**Crystals of three elements: band gap, effective hole mass and effective electron mass**

The table below lists the calculated band gap, effective hole mass and effective electron mass of 17 crystals of three elements, obtained with PBE in CP2K 2026.2. Before these calculations, all structures were relaxed with a different method, PBEsol. Keep in mind that the mean atomic mass follows from the formula alone.

```
crystal    structure  band gap (eV)  mean atomic mass (u)  hole mass (mₑ)  electron mass (mₑ)
CaLi4N2     I4_1/amd           1.41                 13.69             3.2                0.31
Ca2TeO5         C2/c           2.49                 35.97             2.7                0.47
SrMgO4        P2_1/c           2.75                 29.32             2.6                1.19
Lu3GaO6          R-3           3.90                 69.06             2.0                0.41
KSbO2           C2/c           1.87                 48.21             1.9                0.67
Nb2Te2O9        Fdd2           2.84                 45.00             1.5                1.14
LuGaO3          C2/m           2.88                 58.54             1.2                0.35
Na4BrCl3       Pm-3m           4.88                 34.78             1.2                0.37
Si2P2O        Cmc2_1           1.33                 26.82             0.7                0.42
TaNb5N10          Cm           0.82                 49.10             0.6                0.39
NaScTe2       I4/mcm           0.69                 80.79             0.5                0.61
Sr3CaS4        Pm-3m           2.34                 53.90             0.5                0.40
Sc5GaN6        P-6m2           1.01                 31.55             0.3                0.53
Al5As4P          R3m           1.41                 46.56             0.3                0.32
MgZn7Te8          Pm           1.33                 93.92             0.2                0.10
GaBP2          P-4m2           0.37                 35.62             0.2                0.25
Al2In3As5       Imm2           0.46                 77.30             0.1                0.04
```

Reading down the column, CaLi4N2 has the largest effective hole mass, 3.2 mₑ, and Al2In3As5 the smallest, 0.1 mₑ. Next, set band gap against effective hole mass. On the whole, the crystals with a larger band gap are those with a larger effective hole mass. Against the tendency, LuGaO3 combines a larger band gap than CaLi4N2 (2.88 eV against 1.41 eV) with an effective hole mass that is smaller (1.2 mₑ against 3.2 mₑ). Splitting the table helps. For the 3 crystals that contain calcium, the mean effective hole mass is 2.1 mₑ, and for the remaining ones it is 0.9 mₑ.

Compared with measurement, band gaps from PBE are usually too small.